Here you will find 7 films with (010) faces together with their electron affinity and band gap. Every value comes from a PBEsol calculation run in the unnamed code.

| crystal | crystal structure | film | electron affinity (eV) | band gap (eV) |
|---|---|---|---|---|
| AlGaIn2P4(010) | Cm | 4.0 Å | 3.76 | 1.8 |
| NaHO(010) | P2_1/m | 10.1 Å | 1.42 | 2.7 |
| Na2Ag3Cl5(010) | C2/m | 3.9 Å | 2.99 | 2.7 |
| AlGa2In2P5(010) | Cm | 4.0 Å | 3.76 | 1.8 |
| ZnGaAgSe3(010) | Cm | 6.0 Å | 4.23 | 1.4 |
| Al5As2P3(010) | Imm2 | 9.8 Å | 4.75 | 0.9 |
| Li2O(010) | Pnma | 6.2 Å | 1.24 | 2.6 |

There is a general trend in the table for the band gap to be smaller where the electron affinity is larger. One exception is Na2Ag3Cl5(010). Its electron affinity is larger than that of Li2O(010) (2.99 eV against 1.24 eV), yet its band gap is larger (2.7 eV against 2.6 eV). Of all entries, Li2O(010) has the smallest electron affinity and Al5As2P3(010) the largest, at 1.24 eV and 4.75 eV respectively. Grouping the rows helps here: the crystals that contain phosphorus, 3 in all, have a mean electron affinity of 4.09 eV, and the others have a mean of 2.47 eV.